# Computed minimum optical phonon frequency, band gap and density of states near the Fermi level of crystals of space group P2/m

The table below lists the minimum optical phonon frequency, band gap and density of states near the Fermi level of 7 crystals of space group P2/m. All values were calculated with PBEsol in GPAW.

```
crystal    min. optical phonon at Γ (cm⁻¹)  band gap (eV)  DOS within 0.2 eV of the Fermi level (states/eV per atom)
Nb3W                                   137          0.000                                                        1.1
AlNiCu2                                 96          0.000                                                        0.4
NiCuSe2S2                               67          0.000                                                        0.5
GeBiTe2                                −92          0.000                                                        0.5
WMo3                                   141          0.000                                                        0.6
ReW3                                   109          0.000                                                        0.7
ScVMo2                                 133          0.000                                                        1.0
```

Of the crystals listed, WMo3 has the highest minimum optical phonon frequency, at 141 cm⁻¹, and GeBiTe2 has the lowest minimum optical phonon frequency, at −92 cm⁻¹. The density of states near the Fermi level and the minimum optical phonon frequency tend to go together here. Where the density of states near the Fermi level is higher, the minimum optical phonon frequency is mostly higher as well. ScVMo2 and WMo3 show an exception. The density of states near the Fermi level is higher for ScVMo2 (1.0 states/eV per atom, against 0.6 states/eV per atom for WMo3), yet the minimum optical phonon frequency of ScVMo2 is lower: 133 cm⁻¹ against 141 cm⁻¹. For the 3 crystals that contain tungsten, the mean minimum optical phonon frequency comes to 129 cm⁻¹. The remaining crystals give a mean of 51 cm⁻¹. As a rule, PBEsol gives band gaps that are smaller than the measured values. When checking the phonon frequencies below, look first for negative entries. Each of them marks an imaginary frequency, which means the structure is not stable in the form listed.